## Survey of crystals that contain oxygen: elastic constant C11 and bulk modulus

Each of the 14 crystals that contain oxygen in the table has its elastic constant C11 and bulk modulus from a calculation with LDA, run in VASP.

\begin{tabular}{lrrr}
\hline
crystal & structure & C11 (GPa) & bulk modulus (GPa) \\
\hline
TiO2 & fluorite & 664.66 & 289.46 \\
VO2 & fluorite & 639.92 & 308.51 \\
WO2 & rutile & 474.46 & 331.38 \\
NaTaO2 & P6\_3/mmc & 437.14 & 179.08 \\
WO3 & P6/mmm & 400.67 & 192.67 \\
ZrSnO3 & cubic perovskite & 354.67 & 180.99 \\
AlAuO2 & R-3m & 341.19 & 208.75 \\
BaNbSO2 & P4/mmm & 298.08 & 146.53 \\
Mg2CdO3 & P-3m1 & 289.37 & 167.66 \\
KNbO3 & R3m & 279.23 & 170.64 \\
BaGaO2F & P4/mmm & 266.79 & 152.29 \\
CuScO2 & P6\_3/mmc & 232.68 & 161.81 \\
Cu2O & Pn-3m & 156.31 & 146.45 \\
MgO & P4\_2/mnm & 130.73 & 122.03 \\
\hline
\end{tabular}

The bulk modulus and the elastic constant C11 tend to rise together: a higher bulk modulus usually comes with a higher elastic constant C11. The tendency does not hold for AlAuO2 and NaTaO2. The bulk modulus of AlAuO2 is higher (208.75 GPa against 179.08 GPa), but its elastic constant C11 is lower (341.19 GPa against 437.14 GPa). The highest bulk modulus belongs to WO2 (331.38 GPa), the lowest bulk modulus to MgO (122.03 GPa).